Calculated band gap and ionisation energy for films with (110) faces

The table lists the band gap and ionisation energy of 7 films with (110) faces, calculated with PBE in SIESTA 5.4.2. We relax all structures with LDA before these calculations.

```
crystal         crystal structure             film  band gap (eV)  ionisation energy (eV)
ScInN2(110)                P4/mmm           11.3 Å           0.22                    3.61
LuYN2(110)                 P4/mmm            4.7 Å           0.36                    2.44
Sb4Te5Se(110)                C2/m            7.1 Å           0.53                    4.63
SiC(110)              zinc blende  9.2 Å, H-capped           2.03                    5.14
ZnTe(110)             zinc blende           12.7 Å           2.18                    5.02
SiO2(110)                     I-4           12.3 Å           3.99                    7.85
Cs2NaScF6(110)              Fm-3m            9.1 Å           6.29                    7.41
```

- Cs2NaScF6(110) has the largest band gap in the table, at 6.29 eV, and ScInN2(110) the smallest, at 0.22 eV.
- In general, where the band gap is larger, the ionisation energy is higher too.
- Compare LuYN2(110) and ScInN2(110). The band gap of LuYN2(110) is larger, 0.36 eV against 0.22 eV, yet its ionisation energy of 2.44 eV is lower than the 3.61 eV of ScInN2(110).